### Calculated minimum direct gap, mean nearest-neighbour distance and formation energy for crystals of space group Cm

Calculated data: minimum direct gap, mean nearest-neighbour distance and formation energy of 9 crystals of space group Cm. Method: PBE. Program: CP2K 2026.2. Mean atomic mass does not depend on the calculations. The formula fixes it.

\begin{tabular}{lrrrr}
\hline
crystal & mean atomic mass (u) & minimum direct gap (eV) & mean nearest-neighbour distance (Å) & formation energy (eV/atom) \\
\hline
Si3Ge5 & 56 & 0.200 & 2.417 & 0.034 \\
LiPSe2 & 49 & 0.297 & 2.372 & -0.499 \\
SiGe2SnS5 & 50 & 1.140 & 2.361 & -0.269 \\
NaLuC4 & 41 & 3.147 & 1.679 & 0.194 \\
Zr4SN4O & 47 & 2.006 & 2.097 & -1.880 \\
Al5GaAsP5 & 36 & 1.872 & 2.392 & -0.613 \\
Li4VInO6 & 24 & 2.570 & 1.830 & -2.054 \\
Al2InBN4 & 29 & 1.727 & 1.778 & -0.663 \\
Si4Ge5Sn & 59 & 0.496 & 2.439 & 0.053 \\
\hline
\end{tabular}

The mean atomic mass follows the formation energy in most cases. A higher formation energy tends to mean a higher mean atomic mass. NaLuC4 goes against this: its formation energy is higher than that of SiGe2SnS5 (0.194 eV/atom against -0.269 eV/atom), yet its mean atomic mass is lower (41 u against 50 u). Al5GaAsP5 and Zr4SN4O do not follow the trend either. The formation energy of Al5GaAsP5 (-0.613 eV/atom) is higher than that of Zr4SN4O (-1.880 eV/atom), but the mean atomic mass of Al5GaAsP5 (36 u) is lower than the mean atomic mass of Zr4SN4O (47 u). The formation energy of NaLuC4 is 0.194 eV/atom, the highest here. The formation energy of Li4VInO6 is -2.054 eV/atom, the lowest here. Mean formation energy: -0.061 eV/atom for the 3 crystals that contain germanium, -0.919 eV/atom for the rest.